This entry collects 7 crystals of space group P4/mmm that contain rhodium. For each one, the lattice parameter a, density and product of resistivity and mean free path were calculated with PBE, and the runs were done in VASP 6.6.1.

| crystal | a (Å) | density (g/cm³) | resistivity × mean free path (×10⁻¹⁶ Ω m²) |
|---|---|---|---|
| TiAl2Rh | 3.9191 | 5.673 | 10.34 |
| Ti2AlRh | 3.2686 | 6.008 | 9.01 |
| Al3RhIr2 | 3.0104 | 11.524 | 21.81 |
| Al3Co2Rh | 2.9144 | 6.804 | 18.27 |
| NbRh | 2.8619 | 10.261 | 5.79 |
| RhRu | 2.6875 | 12.186 | 3.80 |
| CoRh | 2.6463 | 10.617 | 3.93 |

By and large, the lattice parameter a and the product of resistivity and mean free path rise together here: where the lattice parameter a is larger, the product of resistivity and mean free path is usually larger too. TiAl2Rh runs against this trend. Its lattice parameter a is larger than that of Al3RhIr2 (3.9191 Å against 3.0104 Å), yet its product of resistivity and mean free path is smaller (10.34 ×10⁻¹⁶ Ω m² against 21.81 ×10⁻¹⁶ Ω m²). A further case is Ti2AlRh compared with Al3Co2Rh: Ti2AlRh has a larger lattice parameter a, 3.2686 Å against 2.9144 Å, but a product of resistivity and mean free path that is smaller, 9.01 ×10⁻¹⁶ Ω m² against 18.27 ×10⁻¹⁶ Ω m². Among these crystals, 4 contain aluminium. Their mean product of resistivity and mean free path is 14.86 ×10⁻¹⁶ Ω m², while the rest have a mean product of resistivity and mean free path of 4.51 ×10⁻¹⁶ Ω m². The product of resistivity and mean free path spans a range from 3.80 ×10⁻¹⁶ Ω m² for RhRu up to 21.81 ×10⁻¹⁶ Ω m² for Al3RhIr2, which mark the smallest and largest values in the set.